Calculated maximum atomic spin moment and work function across films that contain manganese

Below are calculated maximum atomic spin moment and work function for 8 films that contain manganese. The calculations used vdW-DF-C09 and ran in SIESTA 5.4.2. Before these calculations, the structures had been relaxed with PBEsol.

```
crystal          crystal structure                    film  max. spin moment of an atom (μB)  work function (eV)
Mn3Fe3Sn2(0001)                  –  8 Å, Fe at the surface                             2.138                 4.6
MnB(001)                      Pnma                   8.1 Å                             2.232                 4.8
Mn3Ni3Sn2(0001)                  –  8 Å, Ni at the surface                             2.591                 4.5
Mn3Sn(0001)               P6_3/mmc                   8.5 Å                             2.795                 4.4
BaMn2P2(101)                I4/mmm                  10.8 Å                             2.862                 3.7
Mn2NiPd(110)                P4/mmm                   4.1 Å                             3.893                 4.3
MnGaNi2(100)                I4/mmm                   3.7 Å                             3.937                 4.2
MnO(001)                 rock salt                  13.0 Å                             4.406                 3.0
```

MnB(001) has the largest work function in the table, at 4.8 eV. MnO(001) has the smallest, at 3.0 eV. The work function and the maximum atomic spin moment tend to move in opposite directions. Where the work function is larger, the maximum atomic spin moment is usually smaller. MnB(001) and Mn3Fe3Sn2(0001) go against the trend. The work function is 4.8 eV for MnB(001) and 4.6 eV for Mn3Fe3Sn2(0001). But the maximum atomic spin moment is 2.232 μB for MnB(001) and 2.138 μB for Mn3Fe3Sn2(0001), so it is larger for MnB(001).